## Computed band gaps of crystals that contain bismuth

We calculated the band gaps of 9 crystals that contain bismuth with HSE06@PBE. The calculations were run in GPAW, and the results are collected in the table below. Before these calculations, the structures had been relaxed with another method, PBE. The mean atomic mass listed here follows from the formula alone and is not an output of the calculations.

| crystal | structure | band gap (eV) | mean atomic mass (u) |
|---|---|---|---|
| LaLu2BiO6 | Pm | 4.2 | 79.38 |
| Sr2Bi2BrClO4 | Amm2 | 4.4 | 77.25 |
| Ba2TaBiO6 | I4/m | 3.9 | 76.06 |
| TaBiO4 | Cmc2_1 | 4.0 | 75.65 |
| Na2LiBi3S6 | C2/m | 2.1 | 72.68 |
| Ca2TaBiO6 | I4/m | 3.7 | 56.61 |
| K2NbBiO6 | Fm-3m | 1.8 | 47.61 |
| Al3BiO6 | Pm | 1.3 | 38.59 |
| KLi6BiO6 | R-3m | 3.0 | 27.55 |

Among these crystals the band gap is largest for Sr2Bi2BrClO4 and smallest for Al3BiO6, with values of 4.4 eV and 1.3 eV. As a rule, crystals with a larger band gap also have a higher mean atomic mass, though the tendency is not strict.

One exception is KLi6BiO6. Its band gap is larger than that of K2NbBiO6 (3.0 eV against 1.8 eV), yet its mean atomic mass is lower (27.55 u against 47.61 u). The 3 crystals that contain tantalum have a mean band gap of 3.9 eV. For the others the mean is 2.8 eV.